Calculated band gaps of crystals that contain iodine

For 15 crystals that contain iodine, the table gives band gaps. The values come from PBE0 calculations that I run in PySCF 2.15.1. I relaxed the crystal structures beforehand with PBEsol, a different method from the one behind these values. The mean atomic mass is taken from the formula, not from the calculations.

```
crystal   structure  mean atomic mass (u)  band gap (eV)
Li2ICl         P3m1                    44          5.569
K4ICl3        Pm-3m                    49          6.507
Ca2PI          P3m1                    60          3.820
K2ICl        P4/mmm                    60          6.094
LiI       rock salt                    67          6.015
Ca2AsI         P3m1                    70          3.506
K4I3Cl        Pm-3m                    72          5.882
Cu2ICl         P3m1                    72          2.252
NaI       rock salt                    75          5.361
SrCaAsI        Pmm2                    82          2.042
Ag2ICl         P3m1                    95          2.434
AgI        wurtzite                   117          2.721
InI            Cmcm                   121          1.923
TlPbI2Cl     P4/mmm                   140          2.406
TlI       CsCl type                   166          2.510
```

Crystals with a higher mean atomic mass mostly have a smaller band gap, though not without exception. Against this tendency, AgI has a higher mean atomic mass than Cu2ICl (117 u against 72 u) and yet a larger band gap (2.721 eV against 2.252 eV). The mean band gap is 6.161 eV among the crystals that contain potassium (there are 3) and 3.380 eV among the others.